# Crystals that contain gallium: band gaps

For 12 crystals that contain gallium, the band gaps were calculated with PBE in Quantum ESPRESSO 7.5 and collected in the table below. Unlike the other columns, the mean atomic mass came directly from the formula of each crystal.

```
crystal       structure  mean atomic mass (u)  band gap (eV)
Ga6In2SbAsP6         Cm                    64          0.000
Ga2InSb3         P6_3mc                   103          0.000
V3Ga2Fe3C2        P-4m2                    48          0.000
AlGaIn3As5           Cm                    82          0.000
Al3Ga3As5N         Pmm2                    57          0.500
GaB3Sb2P2           R3m                    51          0.524
AlGa2As3           C222                    65          0.647
Al4Ga3As7           R3m                    60          0.781
Ga2B2PN3             Cm                    29          1.071
Al5GaAs3P3         Pmm2                    44          1.263
AlGa4N5           I-4m2                    38          1.948
NbGaO4           Pmc2_1                    38          2.613
```

The 3 crystals that contain indium averaged 0.000 eV in band gap, while all other crystals averaged 1.039 eV. In most pairs of crystals, the one with the higher mean atomic mass had the smaller band gap. AlGa2As3 and V3Ga2Fe3C2 did not fit this. The mean atomic mass of AlGa2As3 was higher (65 u against 48 u), but its band gap, 0.647 eV, was larger than the 0.000 eV of V3Ga2Fe3C2.

Measured band gaps are usually larger than those calculated with PBE.